**Calculated density and mean nearest-neighbour distance for crystals that contain silicon**

I ran LDA calculations in GPAW 26.7.0 for 9 crystals that contain silicon and collected their density and mean nearest-neighbour distance in the table below.

```
crystal,structure,density (g/cm³),mean nearest-neighbour distance (Å)
Si4GeC3,P-43m,3.69,1.98
SiSn,Imm2,4.68,2.52
Ti2Si3Ge,Aem2,4.95,2.61
SiGe18Sn,Cm,5.32,2.43
SiGe3C4,P-43m,5.38,1.92
ZrFe2Si2,I4/mmm,6.55,2.34
HfTiSi3Ge,C2,7.09,2.58
ZrCo6Si5Ge,P6mm,7.21,2.34
MnFe2Si,Heusler,7.87,2.37
```

I see no clear relation between mean nearest-neighbour distance and density in this table.